This entry gives minimum optical phonon frequency and formation energy for 12 crystals of space group P31m. The values come from PBE calculations in VASP.

| crystal | min. optical phonon at Γ (cm⁻¹) | formation energy (eV/atom) |
|---|---|---|
| Si5C | 120.47 | 0.1709 |
| AlGa2In3Sb6 | 35.05 | -0.1125 |
| Al5InSb6 | 43.17 | -0.1508 |
| AlGa2In3As6 | 47.76 | -0.2793 |
| AlGa2In3P6 | 64.98 | -0.3210 |
| Al3Ga2InAs6 | 59.03 | -0.3861 |
| Al5InAs6 | 61.68 | -0.4381 |
| Al5GaP6 | 98.13 | -0.5904 |
| AlGa5N6 | 144.19 | -0.6223 |
| TiWN | 133.71 | -0.8517 |
| AlB5N6 | 384.45 | -1.0956 |
| Al5InN6 | 168.68 | -1.1387 |

Minimum optical phonon frequency and formation energy tend to move in opposite directions. Where the minimum optical phonon frequency is higher, the formation energy is mostly lower. An example that breaks the trend is Si5C, whose minimum optical phonon frequency of 120.47 cm⁻¹ is higher than the 59.03 cm⁻¹ of Al3Ga2InAs6, but whose formation energy of 0.1709 eV/atom is higher than the -0.3861 eV/atom of Al3Ga2InAs6. Crystals that contain nitrogen number 4. On average their minimum optical phonon frequency is 207.76 cm⁻¹. For the remaining crystals it is 66.28 cm⁻¹.

Whether each crystal can be made is not shown by calculations like these. Some may exist only on paper.